Computed distance to the site's neighbours and change in volume per atom for point defects in crystals that contain cadmium

Calculations with PET-OMAD-S, performed in UPET, provide the distance to the site's neighbours and change in volume per atom of the 16 point defects in crystals that contain cadmium shown below.

| crystal | crystal structure | defect | mean distance to neighbours (Å) | change in volume (%) |
|---|---|---|---|---|
| Zn2Be3Cd2Te7 | R3m | 14.3% As | 2.425 | −3.7 |
| CdSnB4 | Pmmm | Al-doped, cell of 24 atoms | 2.592 | −2.6 |
| Cd2SnSeS2 | I4mm | Ag-doped, cell of 30 atoms | 2.753 | −2.3 |
| ZnCdTe2 | R3m | B-doped, cell of 28 atoms | 2.345 | −2.3 |
| MgCd3Se2S2 | Cmm2 | Cu-doped, cell of 32 atoms | 2.341 | −1.8 |
| ZnCdSeS | Pmm2 | Al-doped, cell of 32 atoms | 2.361 | −0.8 |
| CdHg3Te4 | P-43m | Ga-doped, cell of 32 atoms | 2.665 | −0.6 |
| Mg2Cd4Se3S3 | P-3m1 | 8.33% Ag | 2.756 | −0.5 |
| CdCu2SnS4 | I-42m | P-doped, cell of 32 atoms | 2.343 | 0.0 |
| Zn2Cd4Se3S3 | P3m1 | P-doped, cell of 36 atoms | 2.457 | 0.1 |
| CdZnS2 | P3m1 | Al-doped, cell of 36 atoms | 2.308 | 0.4 |
| Mg4CdAg5 | P4/mmm | 6.25% In | 2.881 | 0.4 |
| Cd6TeSeS4 | P3m1 | In-doped, cell of 36 atoms | 2.525 | 0.8 |
| CdO | rock salt | 12.5% In | 2.263 | 0.9 |
| ZnCd3SeS3 | Ima2 | In-doped, cell of 32 atoms | 2.518 | 2.1 |
| Li2ZnCdF6 | R3 | Pb-doped, cell of 40 atoms | 2.339 | 7.4 |

Of the crystals listed, Pb-doped Li2ZnCdF6 has the largest change in volume per atom, at 7.4 %, and Zn2Be3Cd2Te7 with 14.3% As has the smallest, at −3.7 %. No clear relation between the change in volume per atom and the distance to the site's neighbours is apparent in this table.